The table below lists the distance to the site's neighbours, substitution energy and maximum gap near the Fermi level of 12 bismuth-doped crystals, calculated with PBE in VASP 6.6.1.

```
crystal     crystal structure                                                             defect  mean distance to neighbours (Å)  substitution energy (eV)  max. gap near the Fermi level (eV)
Si3N4                   Fd-3m                                         Bi-doped, cell of 28 atoms                             2.19                       9.5                                 0.5
Zr2SiGeO8                 I-4                                         Bi-doped, cell of 24 atoms                             2.36                       8.1                                 3.0
CaMgF4                 P4/mmm                                         Bi-doped, cell of 24 atoms                             2.49                       7.8                                 4.7
Si3GeSn2N8                 Pm                                         Bi-doped, cell of 28 atoms                             2.16                       5.9                                 0.4
SrTiO3       cubic perovskite                                         Bi-doped, cell of 40 atoms                             2.75                       5.6                                 2.0
MgZnO2                 P4/mmm  Bi-doped, +3% biaxial strain in the (001) plane, cell of 32 atoms                             2.34                       3.9                                 1.1
SnO2                 P4_2/mnm                                         Bi-doped, cell of 24 atoms                             2.21                       2.4                                 0.6
AlGaCdS4                   P2                                         Bi-doped, cell of 28 atoms                             2.76                       2.3                                 1.3
Ga2CdSe4                  I-4                                         Bi-doped, cell of 35 atoms                             2.89                       2.0                                 1.4
Pb3TeSeS                 P3m1                                         Bi-doped, cell of 24 atoms                             3.22                       1.7                                 0.3
SnPb2S3                 P-3m1                                         Bi-doped, cell of 24 atoms                             2.91                       0.9                                 0.3
CdSnS3                    R-3                                         Bi-doped, cell of 30 atoms                             2.79                       0.8                                 0.6
```

In most cases, the crystal with the higher substitution energy has the smaller distance to the site's neighbours. Against the tendency, the distance to the site's neighbours of Bi-doped CaMgF4 is larger than that of Bi-doped SnO2 (2.49 Å against 2.21 Å), even though Bi-doped CaMgF4 has the higher substitution energy (7.8 eV against 2.4 eV). The largest distance to the site's neighbours belongs to Bi-doped Pb3TeSeS, at 3.22 Å. The smallest belongs to Bi-doped Si3GeSn2N8, at 2.16 Å. Averaged over the 4 crystals that contain sulfur, the distance to the site's neighbours is 2.92 Å. For the rest it is 2.42 Å.